## Computed formation energy, mean nearest-neighbour distance, elastic constant C33 and density for a set of crystals of space group P-3m1

This data set lists the formation energy, mean nearest-neighbour distance, elastic constant C33 and density of 7 crystals of space group P-3m1, all calculated with MACE-MPA-0 in MACE 0.3.16.

<table>
<tr><th>crystal</th><th>formation energy (eV/atom)</th><th>mean nearest-neighbour distance (Å)</th><th>C33 (GPa)</th><th>density (g/cm³)</th></tr>
<tr><td>HgPt2Te3</td><td>-0.37</td><td>2.696</td><td>53</td><td>10.278</td></tr>
<tr><td>Pb6Te5Se</td><td>-0.45</td><td>3.244</td><td>57</td><td>7.861</td></tr>
<tr><td>Zr2TiSe6</td><td>-1.00</td><td>2.686</td><td>117</td><td>6.034</td></tr>
<tr><td>NiPtSe2</td><td>-0.16</td><td>2.597</td><td>197</td><td>9.704</td></tr>
<tr><td>Mg2HgO3</td><td>-1.90</td><td>2.186</td><td>246</td><td>7.265</td></tr>
<tr><td>Ba3Zr2TiO9</td><td>-3.33</td><td>2.232</td><td>266</td><td>5.955</td></tr>
<tr><td>AlGaIn2O4</td><td>-1.86</td><td>2.080</td><td>360</td><td>6.246</td></tr>
</table>

Of all entries, AlGaIn2O4 has the highest elastic constant C33, at 360 GPa, while HgPt2Te3 has the lowest elastic constant C33, at 53 GPa. Looking at the elastic constant C33 and the mean nearest-neighbour distance side by side, one tends to fall as the other rises: a higher elastic constant C33 mostly comes with a smaller mean nearest-neighbour distance. An example that runs the other way is Pb6Te5Se, whose elastic constant C33 of 57 GPa is higher than the 53 GPa of HgPt2Te3, while its mean nearest-neighbour distance, 3.244 Å, is larger than the 2.696 Å found for HgPt2Te3. Splitting the table into the 3 crystals that contain oxygen and all others gives mean elastic constants C33 of 291 GPa and 106 GPa, respectively.